Debye temperature and bulk modulus of crystals of four elements from calculation

For this numerical experiment the Debye temperature and bulk modulus of 13 crystals of four elements were calculated with MACE-MPA-0, using MACE 0.3.16, and the results are collected in the following table. No calculation was needed for the mean atomic mass, which is obtained directly from the chemical formula.

<table>
<tr><th>crystal</th><th>structure</th><th>elastic Debye temperature (K)</th><th>bulk modulus (GPa)</th><th>mean atomic mass (u)</th></tr>
<tr><td>Cs3Rb3Br2O2</td><td>Fmmm</td><td>166.88</td><td>19.08</td><td>84.7</td></tr>
<tr><td>Sr6SnPbO2</td><td>Fm-3m</td><td>278.32</td><td>45.86</td><td>88.4</td></tr>
<tr><td>VBeAg2Se4</td><td>I-4</td><td>199.96</td><td>48.57</td><td>73.9</td></tr>
<tr><td>Tl2CdSe2O6</td><td>R-3m</td><td>183.40</td><td>48.74</td><td>70.5</td></tr>
<tr><td>AlGaSbP</td><td>P222_1</td><td>321.52</td><td>65.88</td><td>62.4</td></tr>
<tr><td>LiAlSn2O6</td><td>R3</td><td>550.51</td><td>142.79</td><td>36.7</td></tr>
<tr><td>TiAlCoCu</td><td>Pmmm</td><td>425.53</td><td>148.88</td><td>49.3</td></tr>
<tr><td>LiTa2AgO6</td><td>R32</td><td>460.91</td><td>157.89</td><td>57.3</td></tr>
<tr><td>YScIn2N4</td><td>R3m</td><td>525.07</td><td>160.98</td><td>52.4</td></tr>
<tr><td>MnFe2Ni5Pd4</td><td>Pmm2</td><td>415.02</td><td>173.42</td><td>73.8</td></tr>
<tr><td>Al4CoNi2Pt</td><td>P4/mmm</td><td>418.73</td><td>183.99</td><td>59.9</td></tr>
<tr><td>Ti2Mo2CN</td><td>Pm</td><td>502.61</td><td>221.64</td><td>52.3</td></tr>
<tr><td>Hf2SiGeO8</td><td>I-4</td><td>535.55</td><td>222.96</td><td>48.8</td></tr>
</table>

The bulk modulus and the Debye temperature broadly rise together: crystals whose bulk modulus is higher usually also have a higher Debye temperature. Not all crystals follow the trend, as Al4CoNi2Pt and LiAlSn2O6 show. The bulk modulus is higher for Al4CoNi2Pt (183.99 GPa versus 142.79 GPa), but the Debye temperature of Al4CoNi2Pt, 418.73 K, is lower than that of LiAlSn2O6, 550.51 K. The calculated bulk modulus reaches its largest value for Hf2SiGeO8, namely 222.96 GPa, and its smallest for Cs3Rb3Br2O2, namely 19.08 GPa.